Computed density and mean nearest-neighbour distance for a set of crystals that contain arsenic

For 14 crystals that contain arsenic, the density and mean nearest-neighbour distance were calculated with MACE-MPA-0 using MACE 0.3.16, and the results are collected in the table below. The mean atomic mass in the table is not a calculated result but follows directly from the chemical formula.

```
crystal       structure  density (g/cm³)  mean atomic mass (u)  mean nearest-neighbour distance (Å)
Y2GaSn2As          Amm2             6.48                 93.31                                 2.96
BaAgAs         P6_3/mmc             6.27                106.71                                 2.95
Sc4AlGaAs6         P3m1             3.68                 60.51                                 2.58
TbAs          rock salt             7.73                116.93                                 2.93
Sr2Pd4BiAs2P       P4mm             7.70                 99.07                                 2.70
LaAs          NiAs type             5.91                106.92                                 3.11
AlGa3AsN3          Amm2             5.16                 44.14                                 2.01
TaPbAsO6           P312             7.19                 62.12                                 1.97
BaNi2As2           C2/m             6.57                 80.91                                 2.53
Ge3As4             P31c             4.85                 73.94                                 2.48
Al2AsP               Cc             3.02                 39.96                                 2.40
GaIn5As3N3         P3m1             7.18                 75.88                                 2.53
TaAsO              C2/m             7.36                 90.62                                 2.13
In4AsN3            Amm2             6.33                 72.03                                 2.25
```

At 3.11 Å, the mean nearest-neighbour distance of LaAs is the largest in the set. At the other end, TaPbAsO6 has a mean nearest-neighbour distance of 1.97 Å. There is a broad tendency for a larger mean nearest-neighbour distance to go with a higher mean atomic mass. Compare Sc4AlGaAs6 with TaAsO: the former has the larger mean nearest-neighbour distance, at 2.58 Å against 2.13 Å, but its mean atomic mass of 60.51 u is lower than the 90.62 u of TaAsO.

The calculations cannot confirm that all of these crystals can be made. Some have so far been described only on paper.